This table covers 12 crystals of space group Pm that contain sulfur. It shows mean nearest-neighbour distance and density. These were computed with r2SCAN, using VASP.

```
crystal      mean nearest-neighbour distance (Å)  density (g/cm³)
Mg6TeSe3S2                                 2.517             3.06
KNaH2S2                                    1.835             1.74
Zn2Cd2Se3S                                 2.450             5.21
Hg2Pb6Se5S3                                2.737             7.78
KAuH2S2                                    1.779             4.21
NaLiH2S2                                   1.769             1.58
Sn2Te2SeS                                  2.755             5.58
Nb2Mo2SeS5                                 2.434             5.79
Mg2ZnCdS2O2                                2.100             3.92
Zn2Pb6Se5S3                                2.687             7.04
MgHg3SeS3                                  2.522             6.37
Zn4TeSe2S                                  2.417             5.16
```

Hg2Pb6Se5S3 has the highest density, at 7.78 g/cm³. NaLiH2S2 has the lowest, at 1.58 g/cm³. Crystals with a larger mean nearest-neighbour distance mostly have a higher density as well. The tendency does not hold for Mg6TeSe3S2 and Zn4TeSe2S. The mean nearest-neighbour distance is 2.517 Å for Mg6TeSe3S2 and 2.417 Å for Zn4TeSe2S. The density is 3.06 g/cm³ for Mg6TeSe3S2 and 5.16 g/cm³ for Zn4TeSe2S, so lower for Mg6TeSe3S2.